Table of formation energy, density and volume per atom for crystals of space group P3

Below are 7 crystals of space group P3. We calculated their formation energy, density and volume per atom with r2SCAN, using GPAW. The column with mean atomic mass is not a result of the calculations. It follows directly from the formula.

| crystal | mean atomic mass (u) | formation energy (eV/atom) | density (g/cm³) | volume per atom (Å³) |
|---|---|---|---|---|
| Cd6Te4SeS | 108 | -0.62 | 5.582 | 32.127 |
| Ta2WN3 | 98 | -0.95 | 14.528 | 11.197 |
| ZrHf2W3N6 | 90 | -1.15 | 12.948 | 11.582 |
| Zr2HfW3N6 | 83 | -1.15 | 11.867 | 11.620 |
| Ta2Nb3VN6 | 65 | -1.29 | 9.703 | 11.061 |
| Si2GeSnO8 | 31 | -2.22 | 2.869 | 18.108 |
| Ba2SrSi6N2O12 | 33 | -2.85 | 3.996 | 13.564 |

Cd6Te4SeS has the largest volume per atom in the table, with 32.127 Å³. Ta2Nb3VN6 has the smallest volume per atom, with 11.061 Å³. As a rule, a larger volume per atom comes with a lower density. There may be exceptions. The trend is not strict. For ZrHf2W3N6 the volume per atom is 11.582 Å³, for Ta2Nb3VN6 it is 11.061 Å³. So ZrHf2W3N6 has the larger volume per atom. But the density of ZrHf2W3N6 (12.948 g/cm³) is higher than that of Ta2Nb3VN6 (9.703 g/cm³). ZrHf2W3N6 is denser than Ta2Nb3VN6 because its atoms are heavier on average (90 u against 65 u). This outweighs its larger volume per atom. Density is mean atomic mass divided by volume per atom. For Ta2WN3 and Ta2Nb3VN6, the volume per atom is close: 11.197 Å³ versus 11.061 Å³. The density is not close: 14.528 g/cm³ versus 9.703 g/cm³. Of the crystals listed, 3 contain tungsten. Their volume per atom averages 11.466 Å³, against 18.715 Å³ for the others.